Given: the mean nearest-neighbour distance and band gap of 7 sheets that contain boron, as calculated with r2SCAN in GPAW.

| crystal | mean nearest-neighbour distance (Å) | band gap (eV) |
|---|---|---|
| GaBCO | 1.77 | 1.805 |
| BAs | 1.95 | 0.979 |
| InBCO | 1.88 | 1.068 |
| BN | 1.44 | 5.236 |
| BP | 1.85 | 1.093 |
| ScBCO | 1.82 | 0.641 |
| AlBCO | 1.71 | 1.724 |

As a tendency, the mean nearest-neighbour distance is smaller where the band gap is larger. InBCO and ScBCO go against it. Although the band gap of InBCO (1.068 eV) is larger than that of ScBCO (0.641 eV), its mean nearest-neighbour distance (1.88 Å) is larger than the 1.82 Å of ScBCO. Of these, BN has the largest band gap (5.236 eV) and ScBCO the smallest band gap (0.641 eV).